### Computed substitution energy and distance to the site's neighbours of barium-doped crystals

For 9 barium-doped crystals, the substitution energy and distance to the site's neighbours were calculated at the SevenNet-0 level in SevenNet. The results are tabulated below.

```
crystal	crystal structure	defect	substitution energy (eV)	mean distance to neighbours (Å)
YScIn2N4	R3m	Ba-doped, cell of 32 atoms	3.861	2.5833
K4HgP2	R-3m	Ba-doped, cell of 28 atoms	-1.044	3.6954
CsCl	rock salt	Ba-doped, cell of 32 atoms	-1.872	3.0924
SrTiO3	cubic perovskite	Ba-doped, cell of 40 atoms	0.344	2.8346
SrPt3P	P4/nmm	Ba-doped, cell of 30 atoms	0.246	3.4176
Cs2SnCl6	Fm-3m	Ba-doped, cell of 36 atoms	-2.013	3.5430
SrCuO2	Cmcm	Ba-doped, cell of 32 atoms	0.402	2.7409
YNbNi2Sn2	R3m	Ba-doped, cell of 24 atoms	1.884	3.1538
SrAl2Si2	P-3m1	Ba-doped, cell of 30 atoms	0.019	3.2704
```

As a rule, where the substitution energy was higher, the distance to the site's neighbours was smaller. Ba-doped SrPt3P and Ba-doped CsCl went against this trend. Ba-doped SrPt3P had the higher substitution energy of the two (0.246 eV against -1.872 eV), yet its distance to the site's neighbours was larger: 3.4176 Å against 3.0924 Å. Another departure from the tendency was recorded for Ba-doped YNbNi2Sn2 against Ba-doped SrTiO3. Although Ba-doped YNbNi2Sn2 had the higher substitution energy of the two (1.884 eV versus 0.344 eV), its distance to the site's neighbours was larger than that of Ba-doped SrTiO3 (3.1538 Å versus 2.8346 Å). Only neutral defects were considered. The energies given assumed that atoms were exchanged with the pure elements.